We ran PET-OMAD-S calculations in UPET for 14 crystals of the WC type. The table shows the resulting elastic constant C12 and lattice parameter a.

```
crystal,C12 (GPa),a (Å)
VSe,88,3.2565
YNb,87,3.1774
MoC,168,2.8924
CuRu,235,2.6030
HfSe,78,3.4700
LiPd,90,2.7417
CdPt,117,2.9318
TiSe,60,3.3626
TaC,150,3.0231
ZrS,76,3.4108
LiIr,203,2.6381
WP,139,3.2079
HfS,89,3.3581
WN,213,2.8463
```

The elastic constant C12 ranges from 60 GPa for TiSe to 235 GPa for CuRu. Crystals with a larger lattice parameter a mostly have a lower elastic constant C12. An example against the trend: TaC has a lattice parameter a of 3.0231 Å, LiPd one of 2.7417 Å. The elastic constant C12 of TaC is 150 GPa, which is higher than 90 GPa for LiPd.